### Calculated volumes per atom for crystals of space group Pnma

For 18 crystals of space group Pnma, volumes per atom were calculated with rigid-ion Morse, using LAMMPS 22 Jul 2025. The table gives the results. The mean atomic mass is not a calculated result. It follows from the formula.

```
crystal  volume per atom (Å³)  mean atomic mass (u)
Ba2SnO4                  19.5                    65
Ba2SiO4                  16.5                    52
SrZrO3                   14.0                    45
SrZnO2                   13.9                    46
Ca2SiO4                  13.9                    25
SrSnO3                   13.4                    51
CaZrO3                   12.9                    36
GdScO3                   12.7                    50
CaSnO3                   12.3                    41
Al2SnO5                  11.4                    32
CaTiO3                   11.2                    27
ZnSnO3                   11.0                    46
Mg2SiO4                  10.6                    20
MgTiO3                   10.1                    24
Al2SiO5                  10.0                    20
MgGeO3                    9.4                    29
MgSiO3                    8.7                    20
Li2O                      7.8                    10
```

19.5 Å³ for Ba2SnO4 is the largest volume per atom listed. The smallest is 7.8 Å³, for Li2O. Mostly, the mean atomic mass is higher in crystals whose volume per atom is larger.

Ca2SiO4 and ZnSnO3 go against this. Ca2SiO4 has the larger volume per atom (13.9 Å³ against 11.0 Å³), yet its mean atomic mass is lower: 25 u against 46 u. Averaged over the 4 crystals that contain magnesium, the volume per atom comes to 9.7 Å³. Over the others it comes to 12.9 Å³.